The Young's modulus, formation energy and lattice parameter a given here for 10 crystals of space group P-3m1 that contain nitrogen are results of PBE calculations run in VASP.

| crystal | Young's modulus (GPa) | formation energy (eV/atom) | a (Å) |
|---|---|---|---|
| Sc2AlN3 | 351.8 | -1.616 | 3.105 |
| Ca2NCl | 71.0 | -1.510 | 3.622 |
| Li2SnN2 | 205.1 | -0.267 | 3.291 |
| ScAlInN3 | 307.3 | -0.844 | 3.141 |
| Hf3CN2 | 426.8 | -1.552 | 3.238 |
| GaIn2N3 | 198.7 | 0.259 | 3.229 |
| HfMoN2 | 470.3 | -0.855 | 2.961 |
| Nb4CS2N | 186.1 | -0.883 | 3.322 |
| ScInN2 | 282.4 | -0.787 | 3.268 |
| Sc2InN3 | 285.0 | -1.158 | 3.255 |

Crystals with a larger lattice parameter a tend to have a lower Young's modulus. Hf3CN2 and ScAlInN3 are one exception to this tendency: Hf3CN2 has the larger lattice parameter a (3.238 Å against 3.141 Å), yet its Young's modulus is higher (426.8 GPa against 307.3 GPa).

Another exception concerns ScInN2 and GaIn2N3. The lattice parameter a of ScInN2 is larger (3.268 Å against 3.229 Å), but its Young's modulus is higher (282.4 GPa against 198.7 GPa for GaIn2N3). Among these crystals, the Young's modulus is highest for HfMoN2 (470.3 GPa) and lowest for Ca2NCl (71.0 GPa). Although Hf3CN2 and GaIn2N3 are close in lattice parameter a (3.238 Å against 3.229 Å), their Young's moduli are 426.8 GPa and 198.7 GPa.